Defect formation energy, maximum shift of a host atom and outward shift of the neighbours of point defects in crystals that contain niobium

The defect formation energy, maximum shift of a host atom and outward shift of the neighbours of 15 point defects in crystals that contain niobium were computed at the r2SCAN level with the unnamed code. The table below collects the results.

| crystal | crystal structure | defect | defect formation energy (eV) | max. shift of a host atom (Å) | mean outward shift of neighbours (Å) |
|---|---|---|---|---|---|
| TiNbRu2O8 | Cmmm | O vacancy (next to 1 Nb, 1 Ru and 1 Ti), cell of 23 atoms | 4.37 | 0.364 | −0.022 |
| Nb4WCN4 | P3m1 | Nb vacancy (site 2 of 4), cell of 39 atoms | 3.79 | 0.237 | 0.081 |
| TiNb2MoSi8 | C222 | Nb vacancy, cell of 23 atoms | 3.29 | 0.225 | −0.080 |
| Nb2WCN2 | P3m1 | Nb vacancy (next to 3 C and 3 N), cell of 23 atoms | 4.34 | 0.124 | 0.064 |
| Nb2Co9W | R3m | Co vacancy (site 3 of 3), cell of 35 atoms | 1.79 | 0.118 | −0.019 |
| ZrHf2NbN4 | Cmmm | Nb vacancy, cell of 31 atoms | 0.69 | 0.096 | 0.056 |
| Hf5NbC6 | P-3m1 | C vacancy (site 1 of 3), cell of 47 atoms | 1.93 | 0.079 | 0.073 |
| ZrNb3C4 | R-3m | Nb vacancy (site 2 of 2), cell of 31 atoms | 5.02 | 0.073 | 0.050 |
| Nb2C | CdI2 type | Nb vacancy, −1% biaxial strain in the (0001) plane, cell of 26 atoms | 4.94 | 0.064 | 0.064 |
| NbAl10Mo | R-3 | Mo-on-Al antisite (next to 9 Al and 3 Nb), cell of 48 atoms | 0.22 | 0.057 | −0.015 |
| Nb2V2CN3 | Imm2 | Nb-on-V antisite, cell of 32 atoms | 0.06 | 0.055 | 0.046 |
| NbCr2 | cubic Laves | Cr-on-Nb antisite, cell of 24 atoms | 0.79 | 0.054 | −0.024 |
| HfTaNb4N6 | Amm2 | N vacancy (next to 1 Hf, 3 Nb and 2 Ta), cell of 23 atoms | 3.00 | 0.042 | 0.006 |
| TaNbO5 | Pm | Nb-on-Ta antisite, cell of 28 atoms | 0.75 | 0.033 | 0.004 |
| TaNb3AsP3 | Pmm2 | Ta-on-Nb antisite (next to 2 As and 4 P), cell of 32 atoms | 0.22 | 0.005 | −0.004 |

No clear relation between outward shift of the neighbours and defect formation energy was seen in this table. All defects were treated as neutral. Their energies referred to atoms exchanged with the pure elements.